For this entry we calculated the elastic constant C12, Debye temperature and elastic constant C44 of 7 crystals with the rock-salt structure, using LDA as implemented in ABINIT 10.8.3.

```json
[
  {"crystal": "RbF", "C12 (GPa)": 16.2, "elastic Debye temperature (K)": 241, "C44 (GPa)": 10},
  {"crystal": "KF", "C12 (GPa)": 17.4, "elastic Debye temperature (K)": 354, "C44 (GPa)": 14},
  {"crystal": "NaF", "C12 (GPa)": 24.9, "elastic Debye temperature (K)": 515, "C44 (GPa)": 29},
  {"crystal": "PbO", "C12 (GPa)": 64.7, "elastic Debye temperature (K)": 253, "C44 (GPa)": 29},
  {"crystal": "BaO", "C12 (GPa)": 49.3, "elastic Debye temperature (K)": 315, "C44 (GPa)": 35},
  {"crystal": "LiH", "C12 (GPa)": 10.2, "elastic Debye temperature (K)": 1238, "C44 (GPa)": 52},
  {"crystal": "LiF", "C12 (GPa)": 50.8, "elastic Debye temperature (K)": 785, "C44 (GPa)": 69}
]
```

The Debye temperature ranges from 241 K for RbF up to 1238 K for LiH. There is a rough trend in the table: a higher Debye temperature mostly comes with a higher elastic constant C44. For KF and PbO the rule breaks down. The Debye temperature is 354 K for KF and 253 K for PbO, while the elastic constant C44 is 14 GPa for KF and 29 GPa for PbO, so the elastic constant C44 of KF is lower. Each step down the group in LiF 785 K, NaF 515 K, KF 354 K, RbF 241 K brings a lower value of the Debye temperature.